This brief covers 14 crystals that contain aluminium. Their density of states near the Fermi level and Fermi velocity were calculated with revTPSS, run in VASP 6.6.1. The geometries used were relaxed with PBEsol in advance. Mean atomic masses are taken from the formulae, not from the calculations.

```
crystal   structure  mean atomic mass (u)  DOS within 0.2 eV of the Fermi level (states/eV per atom)  mean Fermi velocity (×10⁵ m/s)
AlIn3        I4/mmm                 92.86                                                       0.41                            12.2
LiAl2Pd     Heusler                 41.83                                                       0.22                            10.8
AlAg3        I4/mmm                 87.65                                                       0.31                            10.5
AlInSbP        Pmm2                 73.63                                                       0.36                             9.5
AlBAsN         Pmm2                 31.68                                                       0.20                             8.4
Al3Pt          R-3m                 69.01                                                       0.28                             7.2
Al3Ni          R-3m                 34.91                                                       0.28                             7.1
MnAl         P4/mmm                 40.96                                                       0.51                             4.8
CaLiAlAg      F-43m                 45.47                                                       0.55                             4.8
HfAlC2       P4/mmm                 57.37                                                       0.58                             4.4
TiAl         P4/mmm                 37.42                                                       0.85                             3.9
TiAlAgRu      I-4m2                 70.95                                                       0.66                             3.5
AlCoIr2        P3m1                117.59                                                       1.08                             2.7
AlCo           P3m1                 42.96                                                       0.88                             2.4
```

Where the density of states near the Fermi level is higher, the Fermi velocity is mostly lower. AlIn3 and AlBAsN run against this: AlIn3 has the higher density of states near the Fermi level (0.41 states/eV per atom against 0.20 states/eV per atom), yet its Fermi velocity is higher, 12.2 ×10⁵ m/s against 8.4 ×10⁵ m/s. A further exception is AlInSbP against Al3Ni. AlInSbP has the higher density of states near the Fermi level (0.36 states/eV per atom against 0.28 states/eV per atom), yet its Fermi velocity, at 9.5 ×10⁵ m/s, is higher than the 7.1 ×10⁵ m/s of Al3Ni. Values of density of states near the Fermi level range from 0.20 states/eV per atom for AlBAsN to 1.08 states/eV per atom for AlCoIr2.